Table of electron mean free path at 300 K, phonon-limited resistivity at 300 K and lattice parameter a for crystals of space group Pm-3n

I used the unnamed code with r2SCAN to calculate the electron mean free path at 300 K, phonon-limited resistivity at 300 K and lattice parameter a for 13 crystals of space group Pm-3n. The table gives the values I obtained. The mean atomic mass in the table is not a result of my calculations. It follows directly from the formula of each crystal.

```
crystal  mean atomic mass (u)  electron mean free path at 300 K (nm)  resistivity from phonons at 300 K (μΩ cm)  a (Å)
Ta3Ir                  183.77                                  11.89                                       17.4   5.14
Ta                     180.95                                   3.37                                       82.6   5.29
Ta3Pd                  162.32                                   2.11                                       95.5   5.17
Ta3Rh                  161.44                                   8.57                                       21.7   5.14
Nb3Os                  117.24                                   4.85                                       24.7   5.15
Mo3Sn                  101.64                                   5.69                                       17.8   5.09
Mo                      95.95                                   6.16                                       20.6   5.03
Nb3Rh                   95.41                                   5.11                                       31.3   5.15
NiMo3                   86.64                                   1.77                                       57.2   4.86
Mo3Si                   78.98                                   7.55                                       13.2   4.88
AlMo3                   78.71                                   7.10                                       21.6   4.95
V3Co                    52.94                                   6.57                                       22.4   4.62
Ti3Cu                   51.79                                   2.49                                       53.3   4.97
```

The electron mean free path at 300 K ranges from 1.77 nm for NiMo3 to 11.89 nm for Ta3Ir. Crystals with a longer electron mean free path at 300 K mostly have a lower phonon-limited resistivity at 300 K, though this is a tendency and not a strict rule. An example that breaks the pattern is Ta3Rh compared with Mo3Sn. Its electron mean free path at 300 K (8.57 nm) is longer than that of Mo3Sn (5.69 nm), and still its phonon-limited resistivity at 300 K (21.7 μΩ cm) is higher than the 17.8 μΩ cm of Mo3Sn.